### A computational survey of density of states near the Fermi level and volume per atom in crystals that contain germanium

The table gives the density of states near the Fermi level and volume per atom of 14 crystals that contain germanium, all of which I computed at the LDA level using CP2K 2026.2.

| crystal | DOS within 0.2 eV of the Fermi level (states/eV per atom) | volume per atom (Å³) |
|---|---|---|
| ScInGeTe4 (R3m) | 0.332 | 28.188 |
| GeSn5C4 (P3m1) | 0.330 | 17.648 |
| Al4GeC2 (R3m) | 0.250 | 13.770 |
| Si3Ge4Sn3 (Cm) | 0.047 | 23.939 |
| ZnGeS2 (R-3m) | 0.114 | 17.004 |
| Ni4Si3Ge (Amm2) | 0.276 | 11.335 |
| Si5Ge2Sn (P3m1) | 0.108 | 21.505 |
| CaGe2 (P6_3mc) | 0.114 | 22.315 |
| GeSn2C (R3m) | 0.145 | 20.838 |
| Mn3Ge (Cu3Au type) | 1.093 | 11.226 |
| Sc2GeTe2Se2 (R3m) | 0.793 | 26.360 |
| GeSn5C4 (R3m) | 0.285 | 17.389 |
| GeSn6C (Pm) | 0.222 | 26.475 |
| Sc2GeTe2S2 (R3m) | 0.775 | 24.858 |

ScInGeTe4 shows the largest volume per atom in the table, 28.188 Å³, while Mn3Ge shows the smallest, 11.226 Å³. The density of states near the Fermi level does not follow the volume per atom in any clear way here. Averaged over the 3 crystals that contain tellurium, the volume per atom is 26.469 Å³. The remaining crystals average 18.495 Å³. Although the volume per atom of Ni4Si3Ge (11.335 Å³) is close to that of Mn3Ge (11.226 Å³), their densities of states near the Fermi level differ markedly, at 0.276 states/eV per atom and 1.093 states/eV per atom.